### Crystals of space group P-6m2 and their calculated volume per atom and density

The following values of volume per atom and density were obtained from SevenNet-l3i5 calculations in SevenNet 0.13.0 for 14 crystals of space group P-6m2. The mean atomic masses are obtained from the formulas, not from the calculations.

| crystal | mean atomic mass (u) | volume per atom (Å³) | density (g/cm³) |
|---|---|---|---|
| NaLiB2C2 | 12.6 | 8.635 | 2.42 |
| TiCrN2 | 32.0 | 10.666 | 4.98 |
| Sc2Mn2N3Cl3 | 34.8 | 15.802 | 3.66 |
| TiNbN2 | 42.2 | 10.413 | 6.73 |
| ZnAl2PbO6 | 42.3 | 11.911 | 5.89 |
| Nb3VN4 | 48.2 | 10.466 | 7.65 |
| Al2TlCuO4 | 48.2 | 11.806 | 6.78 |
| MgTiInC | 49.8 | 16.620 | 4.97 |
| Sc2InAs2P | 64.3 | 26.395 | 4.04 |
| SrGaGe | 76.7 | 25.581 | 4.98 |
| MgHfInC | 82.4 | 18.209 | 7.51 |
| Sr2NiCuSb2 | 90.2 | 25.843 | 5.79 |
| Co3Ir | 92.3 | 12.191 | 12.57 |
| Cu2AuSn | 110.7 | 18.157 | 10.12 |

The table shows a tendency for the volume per atom to be larger in crystals whose mean atomic mass is higher. The tendency does not hold for every pair. For Co3Ir, the mean atomic mass is higher than for Sc2InAs2P (92.3 u and 64.3 u), but the volume per atom is smaller (12.191 Å³ and 26.395 Å³). Similarly, Nb3VN4 and Sc2Mn2N3Cl3 do not conform. The mean atomic mass of Nb3VN4, 48.2 u, is higher than the 34.8 u of Sc2Mn2N3Cl3. Even so, the volume per atom of Nb3VN4 (10.466 Å³) is smaller than that of Sc2Mn2N3Cl3 (15.802 Å³). The largest volume per atom in the table belongs to Sc2InAs2P, at 26.395 Å³, and the smallest to NaLiB2C2, at 8.635 Å³.